Table of formation energy and volume per atom for crystals that contain vanadium

Below are calculated values of the formation energy and volume per atom for 10 crystals that contain vanadium. The method is PET-OMAD-S, and the program is UPET. The mean atomic mass is not a result of the calculations. It follows from the formula.

| crystal | structure | formation energy (eV/atom) | mean atomic mass (u) | volume per atom (Å³) |
|---|---|---|---|---|
| VN | P6_3/mmc | -1.35 | 32 | 8.367 |
| ZrTaV2N4 | R-3m | -1.31 | 54 | 9.784 |
| Zr2VWN4 | Cm | -1.15 | 59 | 10.677 |
| Ti8V2C3N3 | P3m1 | -1.06 | 35 | 11.182 |
| Ti3VSi2Ge2 | Pm | -0.66 | 49 | 14.615 |
| TaVSiC | R3m | -0.50 | 68 | 12.514 |
| Ti2TaVSi4 | Pmmm | -0.47 | 55 | 14.178 |
| VWC | I-4m2 | -0.21 | 82 | 11.634 |
| V3Al | Pm-3n | -0.12 | 45 | 13.410 |
| Li2HfV | Pmmm | 0.43 | 61 | 16.707 |

The formation energy ranges from -1.35 eV/atom for VN to 0.43 eV/atom for Li2HfV. Most crystals with a larger volume per atom also have a higher formation energy. The rule is not strict.

Ti3VSi2Ge2 and VWC go against this tendency. The volume per atom of Ti3VSi2Ge2 is larger, 14.615 Å³ against 11.634 Å³. Yet its formation energy is lower, -0.66 eV/atom against -0.21 eV/atom. If only the 4 crystals that contain nitrogen are counted, the mean formation energy is -1.22 eV/atom. The other crystals give a mean of -0.26 eV/atom. Whether each crystal can be made is not settled by such calculations. Some of them exist only on paper.